**Calculated minimum direct gaps for crystals that contain zinc**

We calculate the minimum direct gaps of 12 crystals that contain zinc with r2SCAN, running VASP 6.6.1, and collect the results in this table. We take the crystal structures from relaxations carried out with PBE. We derive the mean atomic mass from the chemical formula, not from the calculations. Some of these crystals exist only on paper, and the calculations do not show whether all of them can be made.

| crystal | structure | minimum direct gap (eV) | mean atomic mass (u) |
|---|---|---|---|
| Mg3ZnO4 | Cm | 3.1 | 25.3 |
| MgSc4ZnN4F4 | F-43m | 2.3 | 28.7 |
| MgZnO2 | P-4m2 | 2.4 | 30.4 |
| MgZnO2 | Pm | 2.3 | 30.4 |
| MgZnO2 | Cm | 2.4 | 30.4 |
| Mg3Zn5O8 | Pm | 2.0 | 33.0 |
| ZnF2 | rutile | 4.2 | 34.5 |
| Mg2ZnCdO4 | P3m1 | 1.2 | 36.3 |
| ZnCdO2 | R3m | 0.3 | 52.4 |
| Zn5Hg3S8 | P3m1 | 0.8 | 74.1 |
| ZnHgS2 | P3m1 | 0.4 | 82.5 |
| Mg2ZnPbTe4 | R3m | 1.8 | 103.9 |

ZnF2 has the largest minimum direct gap in the table, at 4.2 eV, and ZnCdO2 has the smallest, at 0.3 eV. As a rule, though not without exceptions, the minimum direct gap is smaller where the mean atomic mass is higher. Compare ZnF2 with MgSc4ZnN4F4: ZnF2 has a higher mean atomic mass (34.5 u against 28.7 u), and still its minimum direct gap is larger (4.2 eV against 2.3 eV).